Young's modulus, bulk modulus and mean nearest-neighbour distance of crystals that contain antimony

The table lists the Young's modulus, bulk modulus and mean nearest-neighbour distance of 20 crystals that contain antimony, calculated with PBEsol in VASP 6.6.1.

| crystal | structure | Young's modulus (GPa) | bulk modulus (GPa) | mean nearest-neighbour distance (Å) |
|---|---|---|---|---|
| NaSrSb | half-Heusler | 35.23 | 26 | 3.277 |
| Ca2SbCl | P3m1 | 25.45 | 30 | 2.869 |
| BiSb6As | R3m | 65.41 | 47 | 2.847 |
| TaSb2 | C2/m | 193.20 | 114 | 2.840 |
| Li12BiSb3 | Pm-3m | 62.24 | 33 | 2.815 |
| InAlSb2 | R3m | 62.63 | 48 | 2.707 |
| Al2GaIn3Sb6 | P31m | 60.75 | 47 | 2.701 |
| In2SbAs | P3m1 | 56.34 | 48 | 2.688 |
| BaPd2SbP | P4mm | 78.90 | 62 | 2.676 |
| Ga4InSb5 | I-4 | 70.79 | 49 | 2.667 |
| Al2GaSb3 | P3m1 | 74.75 | 53 | 2.659 |
| Sc4Ni3PdSb4 | P-43m | 164.14 | 114 | 2.633 |
| AlIn2Sb2P | P3m1 | 60.11 | 51 | 2.590 |
| AlIn3SbAs3 | R3m | 63.86 | 53 | 2.571 |
| Al4Sb3As | P-43m | 78.67 | 58 | 2.567 |
| Al3BSb4 | P-4m2 | 83.54 | 61 | 2.549 |
| AlGa2SbAs2 | I-4m2 | 92.47 | 63 | 2.501 |
| AlGa2SbAs2 | Pmn2_1 | 93.23 | 62 | 2.482 |
| Sr2InSbO6 | P4/mmm | 169.11 | 143 | 2.150 |
| Cd2Sb2O7 | Fd-3m | 220.00 | 169 | 2.051 |

The bulk modulus mostly rises with the Young's modulus: a higher Young's modulus tends to come with a higher bulk modulus. The trend fails for BiSb6As against AlIn2Sb2P. With the higher Young's modulus (65.41 GPa against 60.11 GPa), BiSb6As has the lower bulk modulus (47 GPa against 51 GPa). At the extremes of Young's modulus stand Cd2Sb2O7 with 220.00 GPa and Ca2SbCl with 25.45 GPa.